The table lists 10 crystals of space group Pmn2_1 together with their density of states near the Fermi level and volume per atom. All values were calculated with WC in SIESTA 5.4.2.

```
crystal   DOS within 0.2 eV of the Fermi level (states/eV per atom)  volume per atom (Å³)
AlCuSe2                                                       0.024                 22.03
NiAuB                                                         0.185                 11.83
PdPtSiGe                                                      0.257                 15.62
PdPtSi2                                                       0.266                 14.91
GaPt2Sb                                                       0.266                 18.00
HfNiSi2                                                       0.296                 13.89
NiPdB                                                         0.326                 11.08
ZnNiB                                                         0.345                 10.54
CoNiSi2                                                       0.345                 11.74
FeHO2                                                         0.461                  6.82
```

- Compare any two crystals in the table. In most cases, the one with the higher density of states near the Fermi level has the smaller volume per atom.
- An example against the trend is GaPt2Sb compared with NiAuB. With 0.266 states/eV per atom against 0.185 states/eV per atom, GaPt2Sb has the higher density of states near the Fermi level. Its volume per atom, however, is larger: 18.00 Å³ against 11.83 Å³.
- The largest volume per atom in the table belongs to AlCuSe2, at 22.03 Å³. The smallest belongs to FeHO2, at 6.82 Å³.